This table holds work function and surface energy for 7 films that contain hafnium. The values come from PBE calculations in Quantum ESPRESSO.

```
crystal        crystal structure    film  work function (eV)  surface energy (J/m²)
Hf2NiRu(110)             Heusler  11.4 Å                4.07                   1.71
HfTiSi2(010)              P2_1/m   5.6 Å                3.97                   1.82
ZrHf5N6(100)                C2/m  14.5 Å                3.56                   2.68
Hf4InAg(100)                C2/m  11.6 Å                3.91                   2.63
HfGaAu(11-20)              P-6m2   4.5 Å                4.60                   1.33
HfTiVN3(010)                Imm2   8.7 Å                2.87                   1.26
ZrHf3(11-20)               P-6m2   4.8 Å                3.38                   1.77
```

The surface energy does not follow the work function in any clear way here. The surface energy of HfTiSi2(010) is 1.82 J/m², that of Hf4InAg(100) 2.63 J/m², although their work function is nearly the same (3.97 eV against 3.91 eV).